Calculations with rev-vdW-DF2 in VASP 6.6.1 supply the density, formation energy and mean nearest-neighbour distance of 10 crystals that contain chromium, and the table collects the results.

```
crystal,structure,density (g/cm³),formation energy (eV/atom),mean nearest-neighbour distance (Å)
Cr2SnPbO6,P4mm,6.8,-1.715,1.94
NbCr2WN2,P4mm,10.4,-0.543,2.07
CrClO,Pmmn,3.6,-1.721,2.09
Cr2SeBr2O,Pmm2,4.8,-0.883,2.31
CrWSe2S2,P3m1,6.9,-0.689,2.40
CrFeCl4,Cm,3.3,-0.920,2.42
VCrAs2Cl2,P-6m2,5.0,-0.445,2.43
NbCrAs2Cl2,P-6m2,5.4,-0.488,2.50
VCrTe4,P-6m2,7.0,-0.181,2.67
Cr2SbTe2,P6_3/mmc,6.7,-0.037,2.69
```

The mean nearest-neighbour distance ranges from 1.94 Å for Cr2SnPbO6 up to 2.69 Å for Cr2SbTe2, so these two crystals mark the smallest and the largest mean nearest-neighbour distance in the table. Crystals with a larger mean nearest-neighbour distance tend to have a higher formation energy as well, although this is a tendency rather than a strict rule.

Compare CrFeCl4 with NbCr2WN2: CrFeCl4 has the larger mean nearest-neighbour distance, 2.42 Å against 2.07 Å, while its formation energy of -0.920 eV/atom is lower than the -0.543 eV/atom of NbCr2WN2. A close similarity in mean nearest-neighbour distance does not guarantee one in formation energy. NbCr2WN2 (2.07 Å) and CrClO (2.09 Å) are a case in point, with a formation energy of -0.543 eV/atom and -1.721 eV/atom.